The table below lists the mean nearest-neighbour distance and formation energy of 19 crystals of space group P3m1, all calculated with PBE+D3(BJ) in VASP 6.6.1.

```
crystal,mean nearest-neighbour distance (Å),formation energy (eV/atom)
AuSbS2,2.4495,0.0463
YB3As2N6,1.7794,0.0425
Ga3InSb4,2.6818,-0.0609
Sb8TeSe3,2.9097,-0.0952
Sn2Te2SeS,2.8044,-0.2303
Be2PI,2.1783,-0.2410
Sn5Te4Se5S,2.7956,-0.2446
RhAsI,2.5473,-0.2938
PtAsBr,2.5564,-0.3257
InAuBr2,2.8486,-0.3275
Pt3Te2Se3S,2.5578,-0.3524
Cd2HgTeS2,2.5916,-0.4125
NbPt2Te4S2,2.6068,-0.4303
Al3GaTe2SeS,2.5057,-0.4842
TiMo3Te4Se4,2.6147,-0.5295
Cd8Se3S5,2.5621,-0.6185
HfMoTeSe3,2.6348,-0.7138
MgSiN2,1.7820,-0.9544
MgZnO2,1.9795,-2.0985
```

The formation energy does not follow the mean nearest-neighbour distance in any recognisable way here. A calculation of this kind does not establish that a crystal can be made, and some of the crystals considered here exist only on paper.